For 12 crystals of space group R3, the transverse speed of sound, shear modulus and Poisson's ratio were calculated with PET-OMAD-S in UPET. The results are given below.

| crystal | transverse speed of sound (km/s) | shear modulus (GPa) | Poisson's ratio |
|---|---|---|---|
| Pd4Si3Ge | 1.6 | 22 | 0.43 |
| Co3PtSi4 | 3.1 | 83 | 0.34 |
| Co3PdSi4 | 3.5 | 90 | 0.32 |
| Co3NiSi4 | 4.0 | 110 | 0.29 |
| Na2HfMoO6 | 3.3 | 62 | 0.28 |
| AlGa7Sb2As6 | 2.4 | 32 | 0.26 |
| Si13Ge | 4.4 | 50 | 0.26 |
| Mg2SiGeO6 | 5.0 | 108 | 0.26 |
| Li2HfMoO6 | 3.4 | 68 | 0.24 |
| Li2NbBiO6 | 3.4 | 71 | 0.23 |
| Li2MoSnO6 | 4.0 | 82 | 0.23 |
| Ba3Al3SiGe2H3 | 2.8 | 36 | 0.20 |

Co3NiSi4 shows the highest shear modulus in the table (110 GPa). The lowest shear modulus belongs to Pd4Si3Ge (22 GPa). Ranked by transverse speed of sound, the crystals largely follow the same ranking in shear modulus, but the match is not exact. Si13Ge is an exception to this: its transverse speed of sound is higher than that of Co3PtSi4 (4.4 km/s against 3.1 km/s), yet its shear modulus is lower (50 GPa against 83 GPa). A mean shear modulus of 94 GPa is found for the 3 crystals that contain cobalt. The other crystals average 59 GPa. For Co3NiSi4 110 GPa, Co3PdSi4 90 GPa, Co3PtSi4 83 GPa, where only one element changes down a group, each step gives a smaller value of shear modulus.